## Distance to the site's neighbours and substitution energy computed for a set of zinc-doped crystals that contain selenium

For 10 zinc-doped crystals that contain selenium, the distance to the site's neighbours and substitution energy were calculated with r2SCAN in VASP and are given in the table.

```
crystal,crystal structure,defect,mean distance to neighbours (Å),substitution energy (eV)
Ga2BiSe4,P4/nnc,"Zn-doped, cell of 28 atoms",2.473,1.202
InCuSe2,I-42d,"Zn-doped, cell of 32 atoms",2.474,0.099
InAgSe2,I-42d,"Zn-doped, cell of 32 atoms",2.461,-0.091
VCu3Se4,P-43m,"Zn-doped, cell of 32 atoms",2.439,0.019
Mg2Cd4TeSe5,P3m1,"Zn-doped, cell of 48 atoms",2.569,1.409
AlGaAg2Se4,I-4,"Zn-doped, cell of 32 atoms",2.435,1.586
GaIn2Te2Se,P3m1,"Zn-doped, cell of 24 atoms",2.851,-0.126
InTlSe2,I4/mcm,"Zn-doped, cell of 32 atoms",2.522,0.976
Hg2TeSe,R3m,"Zn-doped, cell of 28 atoms",2.593,-0.918
Cd6SeS5,Cm,"Zn-doped, cell of 36 atoms",2.408,-0.267
```

Zn-doped GaIn2Te2Se has the largest distance to the site's neighbours in the set, 2.851 Å, while Zn-doped Cd6SeS5 has the smallest distance to the site's neighbours, 2.408 Å. Sorting by the substitution energy gives no clear order in the distance to the site's neighbours. Averaged over the 3 crystals that contain tellurium, the distance to the site's neighbours is 2.671 Å. The remaining crystals average 2.459 Å.